### Calculated transverse speed of sound and formation energy for crystals of four elements

I calculated the transverse speed of sound and formation energy of 15 crystals of four elements with MACE-MPA-0, using MACE 0.3.16, and the table lists the results.

| crystal | transverse speed of sound (km/s) | formation energy (eV/atom) |
|---|---|---|
| BaSc2ZrO6 (Pmc2_1) | 3.53 | −3.3873 |
| Cs4VInP4 (I222) | 1.32 | −0.3911 |
| Na2CdSiO4 (C222_1) | 2.55 | −2.1599 |
| Ca4CSI2 (C2/m) | 2.60 | −1.1903 |
| CuPdSnBi (P3m1) | 1.48 | −0.1898 |
| HfTa2Nb2N5 (I4mm) | 3.06 | −1.1574 |
| ScInFeS4 (Imma) | 2.57 | −0.9002 |
| Fe3Ni2AgPt6 (C2/m) | 2.35 | −0.1320 |
| CoNi2Ru2Si10 (Imm2) | 2.35 | −0.3843 |
| Sr2ZrNbO6 (P4/mmm) | 3.82 | −3.1142 |
| Hf3Nb2Cr3N8 (Pm) | 3.02 | −1.0591 |
| CoPt3Si2Ge2 (Pm) | 2.34 | −0.5388 |
| Mg2GaIn3O8 (R-3m) | 3.23 | −2.0689 |
| Na4PtRuSb4 (C2/m) | 1.41 | −0.2425 |
| Sc3Zr3FeTe2 (Amm2) | 2.43 | −0.5869 |

No crystal here exceeds the transverse speed of sound of Sr2ZrNbO6, which is 3.82 km/s, and none falls below that of Cs4VInP4, which is 1.32 km/s. Where one crystal has a higher formation energy than another, its transverse speed of sound is usually lower. Fe3Ni2AgPt6 has a higher formation energy than Cs4VInP4 (−0.1320 eV/atom against −0.3911 eV/atom), yet its transverse speed of sound is higher: 2.35 km/s against 1.32 km/s. A near match in formation energy (−0.3911 eV/atom for Cs4VInP4, −0.3843 eV/atom for CoNi2Ru2Si10) does not bring a match in transverse speed of sound, which is 1.32 km/s and 2.35 km/s respectively. Among the crystals that contain oxygen, 4 in all, the transverse speed of sound averages 3.28 km/s. The remaining crystals average 2.27 km/s.